### Crystals that contain copper and their calculated Young's modulus and elastic constant C44

The table below lists the Young's modulus and elastic constant C44 of 9 crystals that contain copper, all calculated with SevenNet-0 in SevenNet 0.13.0.

| crystal | structure | Young's modulus (GPa) | C44 (GPa) |
|---|---|---|---|
| BeCu3Te4 | P-43m | 9.8 | 6.9 |
| CuO | wurtzite | 47.8 | 14.1 |
| Ti2CuAg | P3m1 | 48.6 | 29.7 |
| BeCu3S4 | P-43m | 57.6 | 28.8 |
| Zn3Cu2O5 | R3m | 73.5 | 22.6 |
| CuOsO3 | R-3c | 98.7 | 44.1 |
| NiCu3 | Cu3Au type | 114.6 | 54.4 |
| CuPt2Mo2 | I4mm | 152.8 | 75.4 |
| Ni5Cu3 | R-3m | 169.4 | 52.5 |

At one end of the range stands Ni5Cu3, whose Young's modulus of 169.4 GPa is the highest in the table, and at the other end BeCu3Te4, with 9.8 GPa. The Young's modulus and the elastic constant C44 tend to rise together: where the Young's modulus is higher, the elastic constant C44 is mostly higher too. Zn3Cu2O5 and Ti2CuAg go against this: Zn3Cu2O5 has the higher Young's modulus of the two (73.5 GPa against 48.6 GPa), yet its elastic constant C44 is lower (22.6 GPa against 29.7 GPa).